Results for point defects in crystals that contain germanium: substitution energy, density of states near the Fermi level and distance to the site's neighbours

We calculated the substitution energy, density of states near the Fermi level and distance to the site's neighbours of 11 point defects in crystals that contain germanium with PBEsol, using the unnamed code, and the results are given below.

```
crystal    crystal structure                      defect  substitution energy (eV)  DOS within 0.4 eV of the Fermi level (states/eV per atom)  mean distance to neighbours (Å)
Ti8Si7Ge                C2/m  As-doped, cell of 32 atoms                       0.0                                                        0.6                            2.801
Zr5Ge3              P6_3/mcm  Ta-doped, cell of 32 atoms                       1.3                                                        0.6                            3.194
ThRu2Ge2              I4/mmm  Sn-doped, cell of 25 atoms                       1.1                                                        0.5                            2.591
Ni4Si3Ge                  R3  Al-doped, cell of 32 atoms                      -1.3                                                        0.4                            2.450
Pt2SiGe               P2_1/m  Bi-doped, cell of 32 atoms                       2.2                                                        0.3                            2.842
IrGe4                 P3_121  Ru-doped, cell of 30 atoms                       0.4                                                        0.3                            2.518
Cu3Ge               P6_3/mmc  Ag-doped, cell of 24 atoms                       0.5                                                        0.3                            2.662
Si4GeC2                  R3m  As-doped, cell of 42 atoms                       0.2                                                        0.2                            2.337
Si2Ge2SnC                 Cm  Al-doped, cell of 36 atoms                      -0.9                                                        0.2                            2.322
Si3GeC                    Cm   S-doped, cell of 30 atoms                      -0.6                                                        0.1                            2.419
Ge7Sn                    R3m  Ga-doped, cell of 32 atoms                      -0.1                                                        0.1                            2.446
```

A higher substitution energy tended to go with a larger distance to the site's neighbours. This did not hold for As-doped Si4GeC2 and Al-doped Ni4Si3Ge. As-doped Si4GeC2 had a higher substitution energy (0.2 eV, against -1.3 eV for Al-doped Ni4Si3Ge), and yet its distance to the site's neighbours was smaller: 2.337 Å against 2.450 Å. A further exception appeared when Sn-doped ThRu2Ge2 was compared with As-doped Ti8Si7Ge. Despite the higher substitution energy of Sn-doped ThRu2Ge2 (1.1 eV, against 0.0 eV for As-doped Ti8Si7Ge), the distance to the site's neighbours of Sn-doped ThRu2Ge2 came out smaller: 2.591 Å for Sn-doped ThRu2Ge2 and 2.801 Å for As-doped Ti8Si7Ge. The lowest substitution energy in the table belonged to Al-doped Ni4Si3Ge (-1.3 eV), the highest to Bi-doped Pt2SiGe (2.2 eV).

All defects were treated as neutral, with energies referred to exchange of atoms with the pure elements.